# Crystals that contain zinc: calculated formation energy and mean nearest-neighbour distance

Calculations with PET-MAD-S 1.6 in UPET 0.3.1 supplied the formation energy and mean nearest-neighbour distance shown here for 10 crystals that contain zinc.

```
crystal	formation energy (eV/atom)	mean nearest-neighbour distance (Å)
MgZnF4 (I4_1/amd)	-3.09	2.142
Mg3ZnS4 (P-43m)	-1.50	2.390
MgZn3SeS3 (Cm)	-1.12	2.365
Zn2Cd2TeSe3 (Pmm2)	-0.74	2.540
CaZn2N2 (P-3m1)	-0.58	2.169
Zn3HgTe2S2 (P3m1)	-0.57	2.470
ZnSn4Te4Se (I4mm)	-0.27	2.944
ZnSn2Pb2Te5 (P4mm)	-0.16	3.005
Na6ZnGa2 (C2/m)	-0.05	2.881
Zn2Be (Amm2)	0.12	2.479
```

As a rule, though not always, the entries with a larger mean nearest-neighbour distance also show a higher formation energy. For ZnSn4Te4Se (mean nearest-neighbour distance 2.944 Å, formation energy -0.27 eV/atom) and Zn2Be (mean nearest-neighbour distance 2.479 Å, formation energy 0.12 eV/atom), the tendency fails: the larger mean nearest-neighbour distance belongs to ZnSn4Te4Se, yet its formation energy is lower. For MgZnF4 and CaZn2N2, the mean nearest-neighbour distance hardly differs (2.142 Å against 2.169 Å), while the formation energy does (-3.09 eV/atom against -0.58 eV/atom). Calculations of this kind do not show whether all of these crystals can be made. Some exist only on paper.